## Point defects in crystals that contain nickel: substitution energy, distance to the site's neighbours and change in volume per atom

Each row gives substitution energy, distance to the site's neighbours and change in volume per atom for one of 11 point defects in crystals that contain nickel. The values come from PET-OMAD-S calculations in UPET 0.3.1.

| crystal | crystal structure | defect | substitution energy (eV) | mean distance to neighbours (Å) | change in volume (%) |
|---|---|---|---|---|---|
| Ni4Si3Ge | R3 | Sb-doped, cell of 32 atoms | 1.54 | 2.60 | 2.8 |
| Ni3Si | Cu3Au type | Sb-doped, cell of 32 atoms | 1.80 | 2.54 | 2.4 |
| NiSi2 | Immm | In-doped, +2% biaxial strain in the (110) plane, cell of 24 atoms | 0.85 | 2.47 | 1.8 |
| NiPt3Si3Ge | Pm | In-doped, cell of 32 atoms | 0.67 | 2.72 | 1.8 |
| Ni3Pd2Pt3Si4 | Pm | As-doped, cell of 24 atoms | 1.51 | 2.47 | 1.8 |
| GaNi | CsCl type | In-doped, cell of 32 atoms | 0.82 | 2.60 | 1.7 |
| NiPt4Mo2Si5 | Pm | Ge-doped, cell of 24 atoms | 0.49 | 2.60 | 0.6 |
| Ti3Co2NiSi3 | Amm2 | Mg-doped, cell of 36 atoms | 1.61 | 2.82 | 0.5 |
| AlNi | R-3m | Ge-doped, cell of 32 atoms | 0.34 | 2.59 | 0.0 |
| NiSb | NiAs type | Sn-doped, cell of 32 atoms | -0.08 | 2.61 | -0.1 |
| NiTeSe | P3m1 | S-doped, cell of 27 atoms | -0.16 | 2.24 | -1.2 |

Sb-doped Ni3Si and S-doped NiTeSe mark the two ends of the substitution energy range. The value is 1.80 eV for Sb-doped Ni3Si and -0.16 eV for S-doped NiTeSe. The change in volume per atom and the substitution energy tend to increase together in this table.

Compare In-doped NiPt3Si3Ge with Mg-doped Ti3Co2NiSi3. The change in volume per atom is 1.8 % for In-doped NiPt3Si3Ge and 0.5 % for Mg-doped Ti3Co2NiSi3. The substitution energy is 0.67 eV for In-doped NiPt3Si3Ge and 1.61 eV for Mg-doped Ti3Co2NiSi3, so In-doped NiPt3Si3Ge has the lower substitution energy despite its larger change in volume per atom. Mean substitution energy: 1.21 eV for the 7 crystals that contain silicon, 0.23 eV for the rest.